Calculated values, PBEsol in VASP 6.6.1: formation energy and mean nearest-neighbour distance for 9 crystals that contain molybdenum, one row per crystal.

<table>
<tr><th>crystal</th><th>structure</th><th>formation energy (eV/atom)</th><th>mean nearest-neighbour distance (Å)</th></tr>
<tr><td>FePt2Mo</td><td>P4/mmm</td><td>−0.28</td><td>2.6849</td></tr>
<tr><td>Re3Mo</td><td>P6_3/mmc</td><td>0.13</td><td>2.7487</td></tr>
<tr><td>IrMo7</td><td>Pm-3</td><td>−0.03</td><td>2.5565</td></tr>
<tr><td>NaMoO3</td><td>R-3c</td><td>−2.14</td><td>2.0585</td></tr>
<tr><td>BaMoP2O8</td><td>C2/m</td><td>−2.46</td><td>1.6799</td></tr>
<tr><td>Al10CoMo</td><td>R-3</td><td>−0.13</td><td>2.6613</td></tr>
<tr><td>Ta2Mo2CN3</td><td>C2/m</td><td>−0.77</td><td>2.1535</td></tr>
<tr><td>MoSnO5</td><td>Pm</td><td>−1.74</td><td>1.8784</td></tr>
<tr><td>ZrHfMoN3</td><td>I4mm</td><td>−1.44</td><td>2.1723</td></tr>
</table>

On the whole the mean nearest-neighbour distance goes up with the formation energy, with some exceptions. I note IrMo7 as an exception. Against FePt2Mo, it has the higher formation energy (−0.03 eV/atom against −0.28 eV/atom), while its mean nearest-neighbour distance is smaller (2.5565 Å against 2.6849 Å). The mean nearest-neighbour distance runs from 1.6799 Å for BaMoP2O8 up to 2.7487 Å for Re3Mo.